Crystals of space group Cmmm: maximum atomic spin moment and volume per atom

The 10 crystals of space group Cmmm in the following table are characterised by their maximum atomic spin moment and volume per atom, each value being the result of a calculation with PBEsol in Quantum ESPRESSO.

```
crystal   max. spin moment of an atom (μB)  volume per atom (Å³)
LaNi4Pd                                0.4                 14.53
ZrHf2VO8                               0.8                 11.79
NbVSe2O2                               1.0                 15.24
VSeO                                   1.1                 13.91
YCoNi4                                 1.5                 13.07
CrPbO4                                 1.7                 11.69
Li2CoCl4                               2.5                 18.01
FeCoNi2                                2.7                 10.61
MnCrN2F2                               2.7                 11.09
CrCoBr4                                3.1                 22.50
```

No clear connection between the maximum atomic spin moment and the volume per atom can be made out in this table. Of the crystals listed, CrCoBr4 has the largest volume per atom, 22.50 Å³, and FeCoNi2 the smallest, at 10.61 Å³.